This brief records the density, formation energy and mean nearest-neighbour distance calculated for 9 crystals of space group C2/m. All values came from r2SCAN calculations run in the unnamed code.

```
crystal      density (g/cm³)  formation energy (eV/atom)  mean nearest-neighbour distance (Å)
Sr2Nb2O7                4.00                     -3.1292                                1.963
SiGe2SnO8               6.09                     -2.0415                                1.839
Sc2AlIn2N5              6.12                     -1.0347                                2.179
Zn2Pb3Te4Se             6.90                     -0.4278                                2.732
Rb5KF6                  3.69                     -2.8792                                2.749
Pd3PtSi8                6.44                     -0.2380                                2.396
Co2NiCuSn4              8.63                      0.0195                                2.553
RbK5F6                  2.82                     -2.9140                                2.640
Li3Ag5O4                5.86                     -0.7821                                1.913
```

The highest density in the table belonged to Co2NiCuSn4 (8.63 g/cm³), the lowest to RbK5F6 (2.82 g/cm³). Crystals with a higher formation energy mostly had a higher density as well. An exception appeared between Rb5KF6 and Sr2Nb2O7. The formation energy was -2.8792 eV/atom for Rb5KF6 and -3.1292 eV/atom for Sr2Nb2O7, but the density was 3.69 g/cm³ and 4.00 g/cm³, so the density of Rb5KF6 was lower.